# Crystals that contain aluminium: basal-plane lattice thermal conductivity at 300 K and density

We consider 9 crystals that contain aluminium. Their basal-plane lattice thermal conductivity at 300 K and density, given in the table, are results of PBEsol calculations carried out in VASP 6.6.1.

| crystal | basal-plane lattice thermal conductivity at 300 K (W/(m K)) | density (g/cm³) |
|---|---|---|
| Al2Ga4As3P3 (P3m1) | 38 | 4.2 |
| Al5GaSb6 (P3m1) | 33 | 4.4 |
| Sc3AlN4 (R-3m) | 22 | 4.3 |
| Sc3AlN4 (P-6m2) | 20 | 3.6 |
| AlGaIn2Sb4 (R3m) | 12 | 5.3 |
| Al2In3Sb5 (I-4m2) | 10 | 5.2 |
| Al2Se3 (R-3c) | 5 | 4.7 |
| NaAlO2 (P4_12_12) | 4 | 2.7 |
| Al2HgS4 (I-4) | 3 | 4.1 |

For these crystals, knowing the basal-plane lattice thermal conductivity at 300 K tells us little about the density. The 3 crystals that contain gallium have a mean basal-plane lattice thermal conductivity at 300 K of 28 W/(m K), the others one of 11 W/(m K).